Computed outward shift of the neighbours, defect formation energy and maximum shift of a host atom of point defects in crystals that contain sulfur

Below are PET-OMat-S values of outward shift of the neighbours, defect formation energy and maximum shift of a host atom for 8 point defects in crystals that contain sulfur, obtained with UPET 0.3.1.

| crystal | crystal structure | defect | mean outward shift of neighbours (Å) | defect formation energy (eV) | max. shift of a host atom (Å) |
|---|---|---|---|---|---|
| GdS | rock salt | Gd vacancy, cell of 31 atoms | 0.011 | 1.710 | 0.02 |
| ZnS | R3m | Zn vacancy (site 5 of 5), cell of 29 atoms | -0.016 | 3.912 | 0.11 |
| ZnHgS2 | R3m | Zn-on-Hg antisite, cell of 28 atoms | -0.182 | -1.487 | 0.21 |
| MgTiS3 | Cm | Ti vacancy (site 1 of 2), cell of 29 atoms | 0.044 | 5.206 | 2.04 |
| Ga4In2SeS5 | – | Ga vacancy (site 3 of 4), sheet, cell of 35 atoms | -0.675 | 2.217 | 1.19 |
| Zn2Cd3Te3S2 | R3m | S-on-Te antisite (next to 4 Cd), cell of 30 atoms | -0.239 | -0.769 | 0.53 |
| Zr2TiSnS8 | C2/m | Sn-on-S antisite (next to 1 Sn and 2 Zr), cell of 24 atoms | 0.042 | 0.743 | 0.61 |
| Al2S3 | Cc | Al vacancy (site 2 of 2), cell of 29 atoms | -0.268 | 2.041 | 1.02 |

Extremes of outward shift of the neighbours: the Ti vacancy in MgTiS3 at 0.044 Å and the Ga vacancy in Ga4In2SeS5 at -0.675 Å. Here the outward shift of the neighbours does not follow the defect formation energy in any evident way. All defects are neutral. Their energies are for atom exchange with the pure elements.